# Calculated formation energy, effective electron mass and effective hole mass of crystals of four elements

The table collects the calculated formation energy, effective electron mass and effective hole mass of 8 crystals of four elements, obtained with PBEsol as implemented in the unnamed code.

| crystal | formation energy (eV/atom) | electron mass (mₑ) | hole mass (mₑ) |
|---|---|---|---|
| LaScAl2O6 (R32) | -3.28 | 2.045 | 0.993 |
| Cs2PtH3F3 (Fmm2) | -1.34 | 1.597 | 2.839 |
| TiZn2GeO6 (R3) | -2.02 | 1.570 | 2.717 |
| ZrSiGe2O6 (Pmm2) | -2.11 | 0.376 | 0.585 |
| Ba3In2Se3O3 (Imm2) | -1.62 | 0.325 | 0.583 |
| KNaAl2Te4 (I422) | -0.70 | 0.303 | 0.529 |
| Ba3Na3BiP2 (P-6) | -0.78 | 0.208 | 0.225 |
| AlGaInAs3 (Cc) | -0.31 | 0.041 | 0.101 |

Across the table, a larger effective electron mass mostly coincides with a lower formation energy. The tendency does not hold for Cs2PtH3F3 and ZrSiGe2O6. With an effective electron mass of 1.597 mₑ, Cs2PtH3F3 exceeds ZrSiGe2O6 (0.376 mₑ), but its formation energy, -1.34 eV/atom, is higher than that of ZrSiGe2O6, -2.11 eV/atom.